For 11 point defects in crystals that contain aluminium, the maximum atomic spin moment and gap between filled and empty levels given below were obtained from HSE06+D3(BJ) calculations carried out in VASP. The crystal structures used here had previously been relaxed with r2SCAN.

```
crystal      crystal structure                                             defect  max. spin moment of an atom (μB)  gap between filled and empty levels (eV)
Al2SiO5                   Pnma         Al vacancy (4-fold site), cell of 31 atoms                              0.74                                     2.377
Na7Al3O8                   P-1         Al vacancy (site 3 of 3), cell of 35 atoms                              0.73                                     0.890
GaAlN2                    P3m1         Al vacancy (site 1 of 2), cell of 31 atoms                              0.55                                     1.329
AlGa2P3                   Imm2                       Ga vacancy, cell of 29 atoms                              0.29                                     0.463
Al2B3N5                    R3m                         Pb-doped, cell of 40 atoms                              0.28                                     1.157
Al2CdS4                    I-4                         Ge-doped, cell of 35 atoms                              0.19                                     0.748
AlGa3S6                     R3                         Pb-doped, cell of 30 atoms                              0.17                                     0.100
Al2Se3                      R3                         As-doped, cell of 40 atoms                              0.09                                     0.250
AlIn2SbP2                I-4m2                         Pb-doped, cell of 30 atoms                              0.08                                     0.138
Al2AsP                     R3m                        P vacancy, cell of 27 atoms                              0.06                                     0.000
AlGa3In2As6                 Cm  Al-on-As antisite (site 6 of 6), cell of 24 atoms                              0.00                                     0.000
```

Among the entries, 3 crystals contain phosphorus. Their mean gap between filled and empty levels is 0.200 eV, against 0.856 eV for the rest of the table. Gap between filled and empty levels and maximum atomic spin moment are positively correlated in this set: crystals whose gap between filled and empty levels is larger mostly have a larger maximum atomic spin moment. The Al vacancy in GaAlN2 and the Al vacancy in Na7Al3O8 run counter to this tendency. With 1.329 eV, the Al vacancy in GaAlN2 has a larger gap between filled and empty levels than the Al vacancy in Na7Al3O8 with 0.890 eV, but a smaller maximum atomic spin moment: 0.55 μB compared with 0.73 μB.